Below are band gaps of 6 crystals of space group Cmc2_1. The values come from HSE06 calculations run in the unnamed plane-wave code. Before this step, each structure was relaxed with r2SCAN. Unlike the other columns, mean atomic mass is fixed by the formula.

<table>
<tr><th>crystal</th><th>band gap (eV)</th><th>mean atomic mass (u)</th></tr>
<tr><td>Ag2SnTe3</td><td>0.6</td><td>120</td></tr>
<tr><td>Ag2SiTe3</td><td>1.3</td><td>104</td></tr>
<tr><td>B3Sb2P</td><td>1.5</td><td>51</td></tr>
<tr><td>La2Ti2O7</td><td>4.4</td><td>44</td></tr>
<tr><td>Ag2GeTe3</td><td>0.7</td><td>112</td></tr>
<tr><td>Si2N2O</td><td>6.6</td><td>20</td></tr>
</table>

Switching the sort key from mean atomic mass to band gap reverses the whole sequence. Si2N2O has the largest band gap, 6.6 eV. Ag2SnTe3 has the smallest, 0.6 eV.